## Results for films that contain oxygen: surface energy, mean nearest-neighbour distance and band gap

Calculated surface energy, mean nearest-neighbour distance and band gap are given for 10 films that contain oxygen. The calculations used revPBE and were run in SIESTA 5.4.2.

| crystal | crystal structure | film | surface energy (J/m²) | mean nearest-neighbour distance (Å) | band gap (eV) |
|---|---|---|---|---|---|
| LaCuSbO(101) | P4/nmm | 7.6 Å | 0.66 | 2.413 | 0.00 |
| Nb2O5(100) | C2/m | 19.4 Å | 0.56 | 1.873 | 1.26 |
| Ta2O5(010) | Pmmn | 6.6 Å | 0.59 | 1.943 | 1.79 |
| TcO2(010) | P2_1/c | 9.5 Å | 1.34 | 1.947 | 0.00 |
| Sr2VO4(001) | I4/mmm | 19.2 Å | 0.61 | 2.140 | 0.00 |
| HfGeO4(10-10) | P6_3mc | 5.2 Å | 1.06 | 1.809 | 1.24 |
| NaBiO2(001) | C2/c | 7.2 Å | 0.31 | 2.281 | 1.34 |
| In2O3(0001) | R-3c | 7.4 Å | 0.89 | 2.118 | 1.61 |
| TiO2(001) | rutile | 4.4 Å | 1.76 | 1.889 | 1.30 |
| HfO2(001) | rutile | 8.1 Å | 1.86 | 2.016 | 3.28 |

In these data the mean nearest-neighbour distance is not a useful indicator of the band gap.